## Results for crystals of space group P3m1 that contain antimony: lattice parameter a and density

This table gives calculated values of the lattice parameter a and density for 17 crystals of space group P3m1 that contain antimony. The calculations used LAK and were carried out in VASP.

| crystal | a (Å) | density (g/cm³) |
|---|---|---|
| AlBSbN | 3.4423 | 4.8 |
| Ga2SbN | 3.7573 | 5.6 |
| Al6SbAs3N2 | 3.7981 | 3.8 |
| AlBSbP | 3.8027 | 3.9 |
| GaBSbP | 3.8083 | 4.8 |
| InBSbP | 3.9600 | 5.1 |
| Al2GaB3Sb6 | 4.0704 | 5.0 |
| Ga3SbAsP | 4.1405 | 4.8 |
| AlGaSbAs | 4.2465 | 4.5 |
| Al3Sb2As | 4.3077 | 3.9 |
| Al5BSb6 | 4.3164 | 4.2 |
| AlInSbP | 4.3167 | 4.3 |
| Al2GaSb3 | 4.4328 | 4.4 |
| AlGa5Sb6 | 4.4345 | 5.0 |
| InAuSb2 | 4.4682 | 6.7 |
| Al2InSb3 | 4.5301 | 4.5 |
| GaInSb2 | 4.5636 | 5.2 |

The largest lattice parameter a in the table belongs to GaInSb2, with 4.5636 Å. The smallest lattice parameter a is that of AlBSbN, with 3.4423 Å. No evident connection between the lattice parameter a and the density can be discerned in these data. Taken as a group, the 3 crystals that contain nitrogen reach a mean lattice parameter a of 3.6659 Å. The mean for the rest of the table is 4.2427 Å.